# Densities of states near the Fermi level of crystals that contain iridium

For 10 crystals that contain iridium, densities of states near the Fermi level were calculated with PBE+rVV10L using VASP. The results are given below. Atomic positions and cell parameters were taken from a preceding PBE relaxation. Mean atomic masses are obtained from the formulas, not from the calculations.

```json
[
  {"crystal": "ScIr2", "structure": "cubic Laves", "DOS within 0.2 eV of the Fermi level (states/eV per atom)": 0.673, "mean atomic mass (u)": 143.1},
  {"crystal": "Ti2Pt3Ir3B2", "structure": "P4mm", "DOS within 0.2 eV of the Fermi level (states/eV per atom)": 0.504, "mean atomic mass (u)": 127.9},
  {"crystal": "LaIrGe3", "structure": "I4mm", "DOS within 0.2 eV of the Fermi level (states/eV per atom)": 0.314, "mean atomic mass (u)": 109.8},
  {"crystal": "Mn3Ir", "structure": "P6_3/mmc", "DOS within 0.2 eV of the Fermi level (states/eV per atom)": 1.113, "mean atomic mass (u)": 89.3},
  {"crystal": "Al2CuIr", "structure": "Cmme", "DOS within 0.2 eV of the Fermi level (states/eV per atom)": 0.083, "mean atomic mass (u)": 77.4},
  {"crystal": "PtIrO4", "structure": "Cmmm", "DOS within 0.2 eV of the Fermi level (states/eV per atom)": 0.701, "mean atomic mass (u)": 75.2},
  {"crystal": "Fe2Ni5Ir", "structure": "I4/mmm", "DOS within 0.2 eV of the Fermi level (states/eV per atom)": 0.868, "mean atomic mass (u)": 74.7},
  {"crystal": "Mn6CoIrN2", "structure": "Fm-3m", "DOS within 0.2 eV of the Fermi level (states/eV per atom)": 1.248, "mean atomic mass (u)": 60.9},
  {"crystal": "Mn6NiIrN2", "structure": "Fm-3m", "DOS within 0.2 eV of the Fermi level (states/eV per atom)": 1.086, "mean atomic mass (u)": 60.9},
  {"crystal": "Mn6FeIrN2", "structure": "Fm-3m", "DOS within 0.2 eV of the Fermi level (states/eV per atom)": 1.246, "mean atomic mass (u)": 60.6}
]
```

The highest density of states near the Fermi level in the table belongs to Mn6CoIrN2 (1.248 states/eV per atom), the lowest to Al2CuIr (0.083 states/eV per atom). Mean atomic mass and density of states near the Fermi level tend to move in opposite directions in this table. Compare ScIr2 (mean atomic mass 143.1 u, density of states near the Fermi level 0.673 states/eV per atom) with Al2CuIr (mean atomic mass 77.4 u, density of states near the Fermi level 0.083 states/eV per atom). Here the crystal with the higher mean atomic mass has the higher density of states near the Fermi level. Another exception occurs for Mn3Ir relative to PtIrO4. Mean atomic mass: 89.3 u for Mn3Ir, 75.2 u for PtIrO4, so the mean atomic mass of Mn3Ir is higher. Density of states near the Fermi level: 1.113 states/eV per atom for Mn3Ir, 0.701 states/eV per atom for PtIrO4, so the density of states near the Fermi level of Mn3Ir is higher. Mean density of states near the Fermi level: 1.173 states/eV per atom for the 4 crystals that contain manganese, 0.524 states/eV per atom for the remaining crystals.